Calculations with WC in GPAW gave the minimum direct gaps of 15 crystals that contain aluminium, which are listed here. The calculations used structures previously relaxed with PBEsol. The mean atomic mass in the table is taken from the chemical formula, not from the calculations.

| crystal | minimum direct gap (eV) | mean atomic mass (u) |
|---|---|---|
| AlIn2Sb3 (I-4m2) | 0.2 | 103.7 |
| AlGa4Sb5 (I-4) | 0.3 | 91.5 |
| InAlSb2 (P3m1) | 0.3 | 96.3 |
| InAlSb2 (Pmn2_1) | 0.4 | 96.3 |
| AlGa2As2P (I-4m2) | 1.3 | 57.9 |
| InAlN2 (I-42d) | 1.5 | 42.5 |
| Al2CuAgS4 (I-4) | 1.6 | 44.2 |
| TaAlO4 (Cmmm) | 1.8 | 45.3 |
| AlBiO3 (cubic perovskite) | 1.9 | 56.8 |
| AlGa4BN6 (Cm) | 2.6 | 33.4 |
| AlGa2N3 (P6_3mc) | 2.6 | 34.7 |
| YAlO3 (I4/mcm) | 3.6 | 32.8 |
| Al3InO6 (R3) | 3.7 | 29.2 |
| LuTa2AlO8 (P2) | 3.9 | 57.7 |
| Sc2AlGaO6 (Cm) | 3.9 | 28.3 |

As a rule, though with exceptions, the crystals with a higher mean atomic mass have a smaller minimum direct gap. The tendency does not hold for LuTa2AlO8 and InAlN2. Although LuTa2AlO8 has the higher mean atomic mass, 57.7 u compared with 42.5 u, its minimum direct gap of 3.9 eV is larger than the 1.5 eV of InAlN2. Averaged over the 4 crystals that contain antimony, the minimum direct gap is 0.3 eV, against 2.6 eV for the rest. AlBiO3 and LuTa2AlO8 match closely in mean atomic mass (56.8 u, 57.7 u) but not in minimum direct gap (1.9 eV, 3.9 eV).